## Crystals with the Heusler structure: elastic constant C11 and lattice parameter a

Here we look at 11 crystals with the Heusler structure. The table shows their elastic constant C11 and lattice parameter a. We calculated these values with r2SCAN, using GPAW.

| crystal | C11 (GPa) | a (Å) |
|---|---|---|
| LiRu2W | 362.7 | 6.015 |
| MnCo2Ge | 307.7 | 5.697 |
| LiPd2Sb | 129.2 | 6.336 |
| LiNi2Sn | 128.8 | 5.948 |
| LiMgPd2 | 124.7 | 6.144 |
| LiPd2Pb | 98.5 | 6.446 |
| LiAg2Sn | 75.8 | 6.627 |
| Mg2MnIn | 54.5 | 6.868 |
| Ca2LiTl | 47.2 | 7.688 |
| CsNa2As | 45.8 | 7.718 |
| CsNa2Sb | 40.7 | 8.071 |

There is a tendency in the table. Crystals with a larger lattice parameter a generally show a lower elastic constant C11. It holds for most crystals, but not necessarily for all. Be careful with this trend. For LiRu2W, the lattice parameter a is 6.015 Å and the elastic constant C11 is 362.7 GPa. For MnCo2Ge, the lattice parameter a is 5.697 Å and the elastic constant C11 is 307.7 GPa. Here the larger lattice parameter a comes with an elastic constant C11 that is higher. Compare LiRu2W and LiNi2Sn. Their lattice parameter a is almost the same, 6.015 Å and 5.948 Å. Their elastic constant C11 is clearly different, 362.7 GPa and 128.8 GPa. Which crystal has the highest elastic constant C11? The answer is LiRu2W, with 362.7 GPa. The lowest elastic constant C11 is found for CsNa2Sb, with 40.7 GPa.